For 13 crystals that contain silver, the Fermi velocity and density of states near the Fermi level were calculated with PBE, using FLEUR. The table collects the results. Before these calculations, all structures were relaxed with a different method, PBEsol. The mean atomic mass is not a calculated result. It follows directly from the formula.

| crystal | mean Fermi velocity (×10⁵ m/s) | mean atomic mass (u) | DOS within 0.2 eV of the Fermi level (states/eV per atom) |
|---|---|---|---|
| Al2CuAg (Heusler) | 8.8 | 56.34 | 0.4 |
| LiTiAg2 (Heusler) | 3.0 | 67.64 | 1.0 |
| TiCu2Ag (I-4m2) | 2.7 | 70.71 | 0.8 |
| GaCu2Ag (F-43m) | 12.1 | 76.17 | 0.3 |
| LiCdAg2 (Heusler) | 11.9 | 83.77 | 0.3 |
| AlAgRhRu (F-43m) | 2.9 | 84.71 | 1.2 |
| Ni2AgSn (Heusler) | 6.4 | 85.99 | 0.5 |
| CuAgSn (half-Heusler) | 11.7 | 96.71 | 0.4 |
| NiAg2Sn (Heusler) | 6.6 | 98.29 | 0.5 |
| AgMo3 (P4/mmm) | 5.5 | 98.93 | 0.8 |
| LaAg (CsCl type) | 4.6 | 123.39 | 1.1 |
| Ta2AgRu (I4/mmm) | 5.0 | 142.71 | 0.7 |
| AgRe2 (Fmmm) | 6.6 | 160.10 | 0.6 |

Among the 4 crystals that contain copper, the mean density of states near the Fermi level is 0.5 states/eV per atom. The other crystals give a mean of 0.7 states/eV per atom. As a rule, though not without exceptions, a higher density of states near the Fermi level goes with a lower Fermi velocity in this table. The tendency does not hold for LaAg and TiCu2Ag. The density of states near the Fermi level of LaAg is higher (1.1 states/eV per atom against 0.8 states/eV per atom), but its Fermi velocity is higher (4.6 ×10⁵ m/s against 2.7 ×10⁵ m/s).